Crystals of space group P4/mmm that contain oxygen: calculated Young's modulus and volume per atom

The Young's modulus and volume per atom given below for 18 crystals of space group P4/mmm that contain oxygen come from calculations with PBE in CP2K 2026.2.

```
crystal    Young's modulus (GPa)  volume per atom (Å³)
ZrHfPb2O6                    215                 14.52
ZrTiPb2O6                    217                 13.64
Ba2HfNbO6                    239                 14.51
CaCuO2                       158                 12.25
ZrPbSeO2                     134                 19.48
HfNbPb2O6                    151                 13.93
Sr2NbSbO6                    119                 15.03
BaZrSeO2                     148                 20.27
Ba2TiTaO6                    250                 13.67
HfTiPb2O6                    230                 13.43
Ba2ZrSnO6                    223                 15.17
WSnO4                        261                 10.93
Rb2Zr2O5                     105                 17.29
Ba2ZrHfO6                    244                 15.05
KNaTa2O6                     296                 12.60
Ba2NbAlO6                    249                 13.39
NaLaTi2O6                    244                 11.93
ZrSnPb2O6                    200                 14.55
```

There is a general tendency for the Young's modulus to be lower where the volume per atom is larger. A counterexample is Ba2ZrHfO6, whose volume per atom (15.05 Å³) is larger than that of CaCuO2 (12.25 Å³) but whose Young's modulus (244 GPa) is higher than the value for CaCuO2 (158 GPa).